Minimum direct gap and ionisation energy of films with (11-20) faces

Below, 14 films with (11-20) faces are listed together with their minimum direct gap and ionisation energy. All values were obtained from calculations with RPBE+D3 in GPAW. The structures used had been relaxed beforehand with PBEsol.

```
crystal          crystal structure             film  minimum direct gap (eV)  ionisation energy (eV)
SrCaF4(11-20)                 R-3m            7.9 Å                      5.5                    6.50
SrPbF4(11-20)                 R-3m            8.3 Å                      4.9                    5.98
AlAs(11-20)               wurtzite            4.0 Å                      2.1                    5.64
CdZnS2(11-20)                  R3m            7.9 Å                      2.1                    5.95
Ag2IBr(11-20)                  R3m            8.9 Å                      1.9                    5.76
GaP(11-20)                wurtzite           11.5 Å                      1.9                    5.35
GaAlAs2(11-20)                 R3m            8.0 Å                      1.6                    4.98
GaInSbN(11-20)                P3m1            3.9 Å                      1.6                    4.65
CdSiCS(11-20)                 P3m1           10.0 Å                      1.2                    4.66
Al2SbP(11-20)                 P3m1           12.3 Å                      1.0                    4.74
GaIn2Sb3(11-20)               P3m1            9.0 Å                      1.0                    4.32
Sn(11-20)                      R-3  7.0 Å, H-capped                      0.9                    4.52
KSr2AsI2(11-20)              P-6m2            9.0 Å                      0.8                    3.05
GaInAsN(11-20)                P3m1            7.5 Å                      0.7                    4.97
```

In most cases, the ionisation energy is higher where the minimum direct gap is larger. The tendency is not followed by GaIn2Sb3(11-20) and GaInAsN(11-20). Although the minimum direct gap of GaIn2Sb3(11-20) is larger (1.0 eV against 0.7 eV), its ionisation energy is lower than that of GaInAsN(11-20) (4.32 eV against 4.97 eV). Among the crystals listed, SrCaF4(11-20) has the highest ionisation energy, at 6.50 eV, and KSr2AsI2(11-20) the lowest, at 3.05 eV.